This page gives calculated substitution energy, maximum atomic spin moment and distance to the site's neighbours for 6 point defects in crystals that contain manganese. The calculations were done in VASP at the PBEsol level.

| crystal | crystal structure | defect | substitution energy (eV) | max. spin moment of an atom (μB) | mean distance to neighbours (Å) |
|---|---|---|---|---|---|
| MnB2 | P6/mmm | Fe-doped, cell of 24 atoms | 0.717 | 2.20 | 2.25 |
| Sr2MnO4 | I4/mmm | Cr-doped, cell of 28 atoms | -0.363 | 2.54 | 1.91 |
| Mg3MnNi2 | Fd-3m | Zn-doped, cell of 24 atoms | -0.367 | 2.98 | 2.45 |
| ScMnO3 | P6_3cm | Zr-doped, cell of 30 atoms | 0.252 | 3.52 | 2.15 |
| MnNiSb | half-Heusler | Pt-doped, cell of 24 atoms | -0.247 | 3.65 | 2.62 |
| MnS | R-3m | Se-doped, cell of 28 atoms | 0.449 | 4.04 | 2.63 |

On the whole, the maximum atomic spin moment and the distance to the site's neighbours go up together: a larger maximum atomic spin moment tends to come with a larger distance to the site's neighbours. Cr-doped Sr2MnO4 and Fe-doped MnB2 go the other way. Although the maximum atomic spin moment of Cr-doped Sr2MnO4 (2.54 μB) is larger than that of Fe-doped MnB2 (2.20 μB), the distance to the site's neighbours of Cr-doped Sr2MnO4 (1.91 Å) is smaller than that of Fe-doped MnB2 (2.25 Å). The maximum atomic spin moment ranges from 2.20 μB for Fe-doped MnB2 up to 4.04 μB for Se-doped MnS.

Defects are treated as neutral throughout, and their energies are for atoms exchanged with the pure elements.